# Crystals with the rutile structure that contain fluorine: band gaps

For 8 crystals with the rutile structure that contain fluorine we calculated band gaps with r2SCAN, using GPAW, and collected the results in the table. The column for mean atomic mass is taken from the formula, not from the calculations.

```
crystal,mean atomic mass (u),band gap (eV)
BeF2,15.67,10.091
MgF2,20.77,8.153
CaF2,26.02,7.564
ZnF2,34.46,4.194
CdF2,50.14,3.492
FeF2,31.28,1.235
PtF2,77.69,0.000
PdF2,48.14,0.000
```

The band gap drops steadily along BeF2 10.091 eV, MgF2 8.153 eV, CaF2 7.564 eV, where a single element is replaced by the next one down its group. There is a tendency for the mean atomic mass to be lower in crystals whose band gap is larger. The tendency does not hold for ZnF2 and FeF2. The band gap of ZnF2 is larger, at 4.194 eV against 1.235 eV, but its mean atomic mass is higher: 34.46 u against 31.28 u.